**Table of shear moduli for crystals of space group Pm**

The table holds calculated shear moduli. It covers 9 crystals of space group Pm. The calculations used PBE in VASP. Unlike the other columns, the mean atomic mass follows from the formula.

```
crystal       mean atomic mass (u)  shear modulus (GPa)
Si7SnC8                      25.71                  163
YGaH2O4                      28.08                   41
Si2Ge3SnN8                   36.06                   74
Cs3KAg2Sb2                  112.14                    5
AlInSbP                      73.63                   28
Al2Ga2SbAs3                  67.49                   37
Cs3KAg2Bi2                  133.94                    5
Al2Ga2Sb2AsP                 67.85                   33
Cs3KAg2As2                  100.43                    6
```

There is a negative tendency. Where the shear modulus is higher, the mean atomic mass is mostly lower. Compare Si2Ge3SnN8 and YGaH2O4. The shear modulus of Si2Ge3SnN8 is higher: 74 GPa against 41 GPa. But its mean atomic mass is higher: 36.06 u against 28.08 u. For the 3 crystals that contain potassium, the shear modulus averages 5 GPa. The remaining crystals average 63 GPa.